Formation energy and mean nearest-neighbour distance in a set of crystals of space group P6_3/mmc that contain germanium

The following table covers 9 crystals of space group P6_3/mmc that contain germanium. Their formation energy and mean nearest-neighbour distance are not measured values but results of MACE-MPA-0 calculations that I carried out with MACE.

```
crystal	formation energy (eV/atom)	mean nearest-neighbour distance (Å)
Ga3Ge	0.09	2.967
Ni2Ge	-0.28	2.396
Nb2GeC	-0.56	2.344
V2GeC	-0.52	2.180
Pd2Ge	-0.42	2.614
CoSiGe	0.20	2.416
MnFeGe	-0.10	2.434
TiGe	-0.13	2.528
LaTiGe3	-0.73	2.727
```

The formation energy does not follow the mean nearest-neighbour distance in any evident way here.